Calculated Young's modulus and volume per atom for crystals that contain lead

Using GPAW and PBE, I worked out the Young's modulus and volume per atom of 7 crystals that contain lead. The results are gathered in the table.

| crystal | structure | Young's modulus (GPa) | volume per atom (Å³) |
|---|---|---|---|
| CsPbBr2Cl | P4/mmm | 22 | 41.3 |
| Li2CdPb | Heusler | 43 | 20.1 |
| Sc3PbSe4 | Pm-3m | 86 | 23.0 |
| Sr2TiPbO6 | P4mm | 115 | 14.4 |
| Ba2ZrPbO6 | P4/mmm | 189 | 15.6 |
| Co3PbC | Pm-3m | 201 | 11.9 |
| SiPbC2 | P6_3mc | 228 | 14.3 |

The volumes per atom range from 11.9 Å³ for Co3PbC up to 41.3 Å³ for CsPbBr2Cl. The Young's modulus and the volume per atom largely move against each other: the higher the one, the smaller the other, as a rule. The tendency does not hold for Sc3PbSe4 compared with Li2CdPb. Although the Young's modulus of Sc3PbSe4 is higher (86 GPa against 43 GPa), its volume per atom, 23.0 Å³, is larger than the 20.1 Å³ of Li2CdPb.